Here we look at 10 crystals of three elements. Their volume per atom, density and band gap, as listed below, are results of calculations with r2SCAN, performed in VASP 6.6.1.

```
crystal,volume per atom (Å³),density (g/cm³),band gap (eV)
ThPtPb (P-62m),24.63,14.26,0.0
Nb6InSn (P-4m2),18.65,8.80,0.0
Nb6AlIn (Pm-3),18.01,8.06,0.0
AlGaRu (Fdd2),13.79,7.94,0.2
LiAlAg2 (P4/mmm),15.45,6.71,0.0
Pd4Se5S3 (R3),19.16,6.62,0.0
LaYN2 (P4/mmm),16.75,6.34,0.0
Ba3Mn2O8 (R-3m),15.56,5.34,1.6
SiC3N4 (Pm),7.46,3.34,1.8
CsAlS2 (C2/c),31.25,2.98,4.1
```

If we compare band gap and volume per atom, no consistent pattern emerges in this set. Among these crystals, the volume per atom is largest for CsAlS2 and smallest for SiC3N4, with values of 31.25 Å³ and 7.46 Å³ respectively.